# Calculated surface energy and mean nearest-neighbour distance of films with (101) faces

The entries in the table are the surface energy and mean nearest-neighbour distance of 12 films with (101) faces, computed with MACE-MPA-0 in MACE 0.3.16.

```
crystal        crystal structure    film  surface energy (J/m²)  mean nearest-neighbour distance (Å)
SrCo2P2(101)              I4/mmm   7.1 Å                   1.21                               2.3619
NiRuSi4(101)              P4/mmm   9.5 Å                   1.15                               2.3554
Ta2Ni(101)                I4/mcm   9.6 Å                   2.48                               2.5511
Y2BiO2(101)               I4/mmm  11.1 Å                   0.66                               2.4089
BaCr2As2(101)             I4/mmm   3.8 Å                   0.94                               2.5958
LaRu2P2(101)              I4/mmm  11.3 Å                   1.31                               2.4866
WSi2(101)                 I4/mmm   6.0 Å                   2.18                               2.5430
CoSn2(101)                I4/mcm   8.2 Å                   0.79                               2.6243
Na2Zn(101)                I4/mcm   6.7 Å                   0.25                               2.9475
Zr2Ni(101)                I4/mcm   6.1 Å                   1.71                               2.6354
SrNi2As2(101)             I4/mmm   3.9 Å                   0.64                               2.4570
AgO(101)                P4_2/mmc   8.3 Å                   0.40                               2.1048
```

The mean nearest-neighbour distance does not follow the surface energy in any recognisable way here. The largest mean nearest-neighbour distance in the table belongs to Na2Zn(101) (2.9475 Å), the smallest to AgO(101) (2.1048 Å).